# Computed minimum direct gaps of crystals that contain oxygen

Calculations with PBE0 in the unnamed code supplied the minimum direct gaps shown here for 11 crystals that contain oxygen. All crystal structures had been relaxed with LDA before these calculations. Values of mean atomic mass follow from the formula alone.

| crystal | structure | mean atomic mass (u) | minimum direct gap (eV) |
|---|---|---|---|
| Ba2SrCaTi4O12 | I4/mmm | 39 | 4.15 |
| Ta3NbO10 | Pm | 57 | 4.79 |
| Ca2TaBiO6 | I4/m | 57 | 4.22 |
| AlGaO3 | R3c | 29 | 6.89 |
| ScInCdO4 | R3m | 48 | 3.55 |
| Ba2TaBiO6 | I4/m | 76 | 4.44 |
| InGaZnO4 | R3m | 45 | 3.85 |
| Ti2SnPb3O9 | Cm | 65 | 4.64 |
| SrCaTi4Pb2O12 | I4/mmm | 46 | 4.09 |
| SrCaTi4Sn2O12 | I4/mmm | 37 | 3.21 |
| MgV2O6 | C2/m | 25 | 4.82 |

AlGaO3 has the largest minimum direct gap in the table, at 6.89 eV, and SrCaTi4Sn2O12 the smallest, at 3.21 eV. In this set, knowing the mean atomic mass of a crystal says little about its minimum direct gap. Of the entries, 3 contain strontium. Their mean minimum direct gap is 3.82 eV, against 4.65 eV for the remainder.